# Crystals of space group P4/mmm: calculated density, Debye temperature and volume per atom

Calculated with MACE-MPA-0 in MACE 0.3.16, the density, Debye temperature and volume per atom of 8 crystals of space group P4/mmm are collected in the table below.

| crystal | density (g/cm³) | elastic Debye temperature (K) | volume per atom (Å³) |
|---|---|---|---|
| Mg3ZnO4 | 4.29 | 736.01 | 9.797 |
| BaGe2PbO6 | 7.90 | 479.39 | 12.314 |
| TiTaPb2O6 | 9.25 | 387.50 | 13.272 |
| Al2CoMo | 6.53 | 453.96 | 13.287 |
| SrZnO2 | 5.40 | 448.52 | 14.230 |
| Ba4CaSn5O15 | 6.56 | 479.20 | 14.403 |
| AgPd2Sn | 10.42 | 235.75 | 17.502 |
| Cs2GaAuI6 | 5.17 | 118.83 | 41.558 |

Debye temperature ranges from 118.83 K for Cs2GaAuI6 up to 736.01 K for Mg3ZnO4. Crystals with a higher Debye temperature mostly have a smaller volume per atom, though not in every case. Against the tendency, Ba4CaSn5O15 shows a higher Debye temperature than TiTaPb2O6 (479.20 K vs. 387.50 K), while its volume per atom is larger (14.403 Å³ vs. 13.272 Å³). Of the crystals in the table, 5 contain oxygen. Their mean Debye temperature is 506.12 K, compared with 269.51 K for the remainder.

Whether every crystal listed here can actually be made is not something these calculations establish. Some of them exist only on paper.